Crystals that contain bromine and their elastic constant C13, elastic constant C11 and minimum optical phonon frequency

The calculations cover 6 crystals that contain bromine. They were run with PET-OMat-S in UPET 0.3.1. The table collects the resulting elastic constant C13, elastic constant C11 and minimum optical phonon frequency.

| crystal | structure | C13 (GPa) | C11 (GPa) | min. optical phonon at Γ (cm⁻¹) |
|---|---|---|---|---|
| Fe2AsBr | R-3m | 23.90 | 90.5 | -70.68 |
| MgCuSbBr | P4/mmm | 23.58 | 46.1 | -51.89 |
| RbYBr2Cl2 | R3m | 14.63 | 14.8 | 36.61 |
| Co2BrN | P3m1 | 15.77 | 133.5 | 96.60 |
| MgCuBiBr | P4/mmm | 19.42 | 27.4 | -62.94 |
| BaNa2BrN | P4/mmm | 12.40 | 53.7 | 33.47 |

The highest minimum optical phonon frequency in the table is that of Co2BrN. The lowest is that of Fe2AsBr. A higher minimum optical phonon frequency usually means a lower elastic constant C13 in this table. The link is a tendency, not an exact one. Co2BrN and BaNa2BrN do not fit the tendency. Co2BrN has a higher minimum optical phonon frequency (96.60 cm⁻¹, against 33.47 cm⁻¹ for BaNa2BrN). Its elastic constant C13 is higher all the same (15.77 GPa, against 12.40 GPa). Read the negative entries in this table as imaginary phonon frequencies. Such frequencies indicate that the crystal is not stable in the given structure.